In the table, 11 films with (11-20) faces that contain selenium appear with their ionisation energy, minimum direct gap and electron affinity. Each value was calculated with PBEsol in GPAW.

| crystal | crystal structure | film | ionisation energy (eV) | minimum direct gap (eV) | electron affinity (eV) |
|---|---|---|---|---|---|
| Zn4Te2SeS(11-20) | P3m1 | 4.1 Å | 5.8 | 2.828 | 2.99 |
| Zn2SeS(11-20) | P3m1 | 5.8 Å | 6.1 | 2.542 | 3.53 |
| MgZnSe2(11-20) | – | 10 Å, Se at the surface | 6.0 | 2.265 | 3.70 |
| CdSe(11-20) | wurtzite | 6.4 Å | 5.8 | 1.768 | 4.07 |
| ZnHgSe2(11-20) | P3m1 | 8.3 Å | 5.7 | 1.268 | 4.39 |
| Hg2SeS(11-20) | P3m1 | 8.5 Å | 5.6 | 0.887 | 4.70 |
| ScInSe3(11-20) | P6_3/mmc | 6.5 Å | 5.2 | 0.776 | 4.44 |
| GeSn2Te2Se(11-20) | P3m1 | 8.5 Å | 4.6 | 0.641 | 4.08 |
| SnPbTeSe(11-20) | R3m | 6.6 Å | 4.4 | 0.573 | 4.10 |
| PdTeSe(11-20) | P3m1 | 3.9 Å | 4.3 | 0.480 | 4.12 |
| Cd2SnTeSe2(11-20) | P3m1 | 8.4 Å | 4.4 | 0.351 | 4.13 |

On the whole, the ionisation energy was higher where the minimum direct gap was larger. One exception was Zn4Te2SeS(11-20). Its minimum direct gap of 2.828 eV was larger than the 2.265 eV of MgZnSe2(11-20), but its ionisation energy of 5.8 eV was lower than the 6.0 eV of MgZnSe2(11-20). The largest minimum direct gap in the table belonged to Zn4Te2SeS(11-20), at 2.828 eV, while Cd2SnTeSe2(11-20) had the smallest minimum direct gap, at 0.351 eV. For the 4 entries that contain zinc, the mean minimum direct gap came to 2.226 eV, whereas the other entries gave 0.782 eV.